Listed below are the substitution energy, distance to the site's neighbours and density of states near the Fermi level of 15 point defects in crystals that contain tantalum, as calculated with PBEsol using VASP.

```
crystal      crystal structure                      defect  substitution energy (eV)  mean distance to neighbours (Å)  DOS within 0.4 eV of the Fermi level (states/eV per atom)
TaNbRu6                 P4/mmm  Ir-doped, cell of 32 atoms                      -0.8                            2.731                                                       1.08
TaCo6W                  P4/mmm  Fe-doped, cell of 32 atoms                       1.1                            2.474                                                       1.07
Sc3Ta3Al2N2               Amm2  Zn-doped, cell of 30 atoms                       0.3                            2.940                                                       0.57
TaNb2CN2                 P-6m2   V-doped, cell of 24 atoms                       0.4                            2.192                                                       0.40
TaAl3                   I4/mmm  Ti-doped, cell of 36 atoms                      -0.4                            2.798                                                       0.21
TaWN2                     Pmm2  Cl-doped, cell of 32 atoms                       5.9                            2.349                                                       0.40
TaSiC2                    P3m1  Ga-doped, cell of 36 atoms                       0.8                            2.064                                                       0.40
Ta2W3CN4                 P-6m2   P-doped, cell of 40 atoms                       1.2                            2.327                                                       0.36
ScTaC2                    R-3m  Pb-doped, cell of 28 atoms                       8.2                            2.372                                                       0.24
Ti2TaNbRu4                R-3m  Zr-doped, cell of 32 atoms                      -0.9                            2.719                                                       1.03
ScTaGe2Te2                P4mm  Ga-doped, cell of 24 atoms                       0.1                            2.750                                                       0.32
Ta                         bcc  Mo-doped, cell of 32 atoms                      -0.3                            2.788                                                       1.22
TaSiAs                  P4/nmm  Ge-doped, cell of 24 atoms                       0.5                            2.583                                                       0.24
Ta4SeS                    P4mm   P-doped, cell of 24 atoms                       0.1                            2.566                                                       0.48
TaC                  NiAs type  Mo-doped, cell of 36 atoms                       0.7                            2.261                                                       0.44
```

The distance to the site's neighbours ranges from 2.064 Å for Ga-doped TaSiC2 to 2.940 Å for Zn-doped Sc3Ta3Al2N2. In general, a higher substitution energy is accompanied by a smaller distance to the site's neighbours.

Counter to this tendency, the distance to the site's neighbours of Zn-doped Sc3Ta3Al2N2 (2.940 Å) is larger than that of Zr-doped Ti2TaNbRu4 (2.719 Å), even though the substitution energy of Zn-doped Sc3Ta3Al2N2 is higher (0.3 eV vs -0.9 eV). The 5 crystals that contain carbon have a mean distance to the site's neighbours of 2.243 Å, whereas the mean for the remaining crystals is 2.670 Å.

Neutral defects were assumed throughout. The energies correspond to atoms being exchanged with the pure elements.